Calculated lattice parameter c and volume per atom for crystals of the NiAs type

We calculated the lattice parameter c and volume per atom for 13 crystals of the NiAs type, using PET-OMAD-S in UPET, and collected the results in the table that follows.

| crystal | c (Å) | volume per atom (Å³) |
|---|---|---|
| BaGe | 9.636 | 34.79 |
| SnSb | 7.434 | 28.47 |
| ScTe | 6.947 | 24.54 |
| NbAs | 6.906 | 17.27 |
| LiI | 6.848 | 25.49 |
| ScSe | 6.586 | 19.91 |
| CdSe | 6.558 | 22.65 |
| ZnTe | 6.414 | 22.95 |
| LiBr | 6.346 | 19.73 |
| ScS | 6.341 | 17.37 |
| PtSn | 5.439 | 20.00 |
| PtGe | 5.376 | 16.91 |
| LiAu | 5.349 | 18.02 |

There is a tendency here: where the volume per atom is larger, the lattice parameter c is usually larger too. The tendency does not hold for every pair. PtSn has the larger volume per atom (20.00 Å³ against 17.27 Å³ for NbAs), yet its lattice parameter c of 5.439 Å is smaller than that of NbAs, at 6.906 Å. BaGe comes out with the largest lattice parameter c in the table, 9.636 Å, while LiAu has the smallest, 5.349 Å. The series ScS 6.341 Å, ScSe 6.586 Å, ScTe 6.947 Å swaps a single element for the next one down its group, and the lattice parameter c goes up each time.